# Ionisation energy, surface energy and electron affinity of films with (010) faces: calculated values

In the table that follows, 10 films with (010) faces are listed together with their ionisation energy, surface energy and electron affinity. These values were not measured but calculated, with r2SCAN in GPAW.

```
crystal       crystal structure    film  ionisation energy (eV)  surface energy (J/m²)  electron affinity (eV)
PbCl2(010)                 Pnma   9.0 Å                     7.4                  0.156                    3.39
RbK2Cl3(010)               Immm   6.4 Å                     6.4                  0.135                    0.79
ZnCdSe2(010)             Pmc2_1  14.4 Å                     5.8                  0.363                    4.12
B3SbAs2(010)               Imm2  15.7 Å                     4.8                  1.616                    4.69
Cu2GeS3(010)               Imm2  22.1 Å                     4.8                  0.375                    4.79
CaH2(010)                  Pnma   7.1 Å                     4.8                  0.711                    1.09
HfO2(010)                P2_1/c   5.2 Å                     4.0                  2.858                    1.60
Y2O3(010)                  Pccn  18.2 Å                     4.0                  0.742                    1.53
ZrO2(010)                P2_1/c   7.8 Å                     3.8                  2.547                    1.27
Sr2PdO3(010)               Immm   8.0 Å                     3.4                  1.230                    3.00
```

The values of the surface energy spanned the range between RbK2Cl3(010), with 0.135 J/m², and HfO2(010), with 2.858 J/m². As a tendency, the ionisation energy decreased across the table as the surface energy increased.

An exception was found in HfO2(010) and Sr2PdO3(010). Although the surface energy was higher for HfO2(010) (2.858 J/m²) than for Sr2PdO3(010) (1.230 J/m²), the ionisation energy of HfO2(010) was higher: 4.0 eV against 3.4 eV. The 4 crystals that contain oxygen had a mean surface energy of 1.844 J/m², the others one of 0.559 J/m².